## Computed band gap and mean nearest-neighbour distance for a set of crystals of space group I-4m2

For each of 14 crystals of space group I-4m2, the table gives the band gap and mean nearest-neighbour distance as calculated with LDA in GPAW.

```
crystal	band gap (eV)	mean nearest-neighbour distance (Å)
GeBi2Te4	0.000	2.971
GeSnO4	1.543	1.911
ZrGeO4	3.248	1.916
In3SbP2	0.000	2.578
Lu2VAsO8	3.560	1.779
HfGeO4	3.138	1.916
LuTaSiGeO8	3.451	1.764
CaMoS2Cl	0.000	2.429
GaGeSbS4	0.000	2.529
Ga3As2N	0.000	2.234
Al3AsP2	1.337	2.374
ZrHfSi2O8	4.884	1.706
TiGeO4	2.527	1.889
Be2CdS3	2.627	2.164
```

Extremes of mean nearest-neighbour distance: maximum 2.971 Å (GeBi2Te4), minimum 1.706 Å (ZrHfSi2O8). The table shows a broad inverse relation between mean nearest-neighbour distance and band gap: a larger mean nearest-neighbour distance usually accompanies a smaller band gap. Counter to this, ZrGeO4 combines a larger mean nearest-neighbour distance than TiGeO4 (1.916 Å against 1.889 Å) with a larger band gap (3.248 eV against 2.527 eV).